## Crystals that contain selenium: effective electron mass, band gap, effective hole mass and volume per atom

Below are the effective electron mass, band gap, effective hole mass and volume per atom of 7 crystals that contain selenium, as calculated using PBE+D3(BJ) in Quantum ESPRESSO.

| crystal | structure | electron mass (mₑ) | band gap (eV) | hole mass (mₑ) | volume per atom (Å³) |
|---|---|---|---|---|---|
| TeSe11 | C2 | 0.1 | 0.3 | 0.2 | 24.98 |
| Sn3Se4S2 | R3 | 0.3 | 0.5 | 0.6 | 24.49 |
| MgAl2Se2S2 | R-3m | 0.2 | 2.3 | 1.0 | 22.11 |
| Zn5Se3S2 | I-4m2 | 0.1 | 1.6 | 0.3 | 21.25 |
| BiSbTeSe2 | R3m | 0.1 | 0.3 | 0.1 | 28.81 |
| Bi4Se3SCl4 | Pm | 0.3 | 1.7 | 2.7 | 27.10 |
| GaInSeS | Cm | 0.2 | 1.0 | 0.3 | 23.07 |

The data suggest that the effective hole mass is generally larger for crystals with a larger band gap. Compare Zn5Se3S2 with Sn3Se4S2: band gap 1.6 eV against 0.5 eV, effective hole mass 0.3 mₑ against 0.6 mₑ. Here the larger band gap comes with a smaller effective hole mass, contrary to the tendency.